For 13 films with (10-10) faces, the minimum direct gap and ionisation energy given here were computed with LAK, using VASP. All structures were first relaxed with PBE, and the properties were then calculated on those geometries.

| crystal | crystal structure | film | minimum direct gap (eV) | ionisation energy (eV) |
|---|---|---|---|---|
| InSb(10-10) | wurtzite | 12.1 Å | 0.82 | 4.701 |
| SiC(10-10) | P6_3mc | 10.7 Å, H-capped | 3.39 | 5.263 |
| Na2LiF3(10-10) | P-3m1 | 11.0 Å | 5.92 | 7.151 |
| AlN(10-10) | wurtzite | 10.8 Å | 3.20 | 5.867 |
| GaN(10-10) | wurtzite | 11.2 Å | 2.00 | 5.948 |
| Mg3Te2S(10-10) | – | 12 Å, S at the surface | 3.15 | 5.995 |
| Mg3Te2Se(10-10) | – | 12 Å, Se at the surface | 3.22 | 6.144 |
| Pb6SeS5(10-10) | P-3m1 | 3.7 Å | 1.36 | 4.673 |
| MgTe(10-10) | – | 12 Å, Te at the surface | 3.12 | 6.087 |
| LiMgP(10-10) | P-62m | 17.0 Å | 1.35 | 4.022 |
| LuF3(10-10) | P-3m1 | 13.4 Å | 7.64 | 9.521 |
| AlP(10-10) | wurtzite | 16.8 Å | 2.65 | 6.090 |
| ZnS(10-10) | wurtzite | 6.7 Å | 3.07 | 6.376 |

Of the crystals in the table, LuF3(10-10) has the highest ionisation energy, at 9.521 eV, and LiMgP(10-10) has the lowest, at 4.022 eV. As a rule, though with exceptions, a crystal whose minimum direct gap is larger also has a higher ionisation energy. Among the crystals that break the pattern are SiC(10-10) and AlP(10-10), where a larger minimum direct gap for SiC(10-10) (3.39 eV against 2.65 eV) goes with a lower ionisation energy (5.263 eV against 6.090 eV).